Values of volume per atom and elastic constant C11 are given for 14 crystals that contain nickel. All were calculated with PET-OMat-S in UPET.

| crystal | structure | volume per atom (Å³) | C11 (GPa) |
|---|---|---|---|
| Be3Ni | Cu3Au type | 8.427 | 195.3 |
| FeNi9 | P-6m2 | 10.886 | 303.1 |
| Co2Ni9Pt | P4/mmm | 11.246 | 273.5 |
| Ni6Si2Ge | P-6 | 11.357 | 298.0 |
| MnFe5Co2Ni2 | P4/mmm | 11.364 | 139.9 |
| Co3Ni2Pd2 | R3m | 12.303 | 322.8 |
| MnFe4Ni3Pt2 | P4mm | 12.374 | 321.3 |
| CoNiCuPt | P4mm | 12.390 | 328.4 |
| FeNi2Pt | R-3m | 12.530 | 337.8 |
| Co2NiAg | P4mm | 12.568 | 252.7 |
| MnNi4Pd2Pt | P4mm | 12.934 | 232.2 |
| Al3NiCuIr | P4mm | 13.016 | 239.5 |
| NiRh2Ge3 | P-3m1 | 14.255 | 183.5 |
| CoNi2Ge6 | I4/mmm | 15.356 | 158.7 |

MnFe5Co2Ni2 has the lowest elastic constant C11 in the table, at 139.9 GPa. The highest elastic constant C11, 337.8 GPa, is found for FeNi2Pt. Sorting the entries by elastic constant C11 does not bring the volume per atom into any clear order. Mean elastic constant C11: 298.6 GPa for the 5 crystals that contain platinum, 232.6 GPa for the rest.